Calculations with PBEsol+D3 in SIESTA 5.4.2 give the minimum direct gap, ionisation energy and electron affinity for each of the 6 films with (11-20) faces that contain sulfur in the table. Before these calculations, the structures had been relaxed with PBEsol.

| crystal | crystal structure | film | minimum direct gap (eV) | ionisation energy (eV) | electron affinity (eV) |
|---|---|---|---|---|---|
| LiAlS2(11-20) | P3m1 | 9.4 Å | 2.5 | 5.837 | 3.65 |
| Zn2CdSe2S(11-20) | P3m1 | 4.0 Å | 2.7 | 5.836 | 3.17 |
| K2SBr2O5(11-20) | – | 12 Å, S at the surface | 3.2 | 6.167 | 3.12 |
| Mg3ZnS4(11-20) | R-3m | 3.6 Å | 3.4 | 6.239 | 2.81 |
| CsLuS2(11-20) | P6_3/mmc | 7.9 Å | 2.4 | 3.940 | 1.51 |
| La2SO2(11-20) | P-3m1 | 6.0 Å | 2.5 | 3.791 | 1.46 |

With 6.239 eV, the ionisation energy of Mg3ZnS4(11-20) is the highest in the table. The ionisation energy of La2SO2(11-20), 3.791 eV, is the lowest. On the whole, the ionisation energy and the minimum direct gap rise together: where the ionisation energy is higher, the minimum direct gap is mostly larger too. Not every pair follows the tendency. LiAlS2(11-20) has the higher ionisation energy (5.837 eV, compared with 5.836 eV for Zn2CdSe2S(11-20)), yet its minimum direct gap is smaller (2.5 eV, compared with 2.7 eV).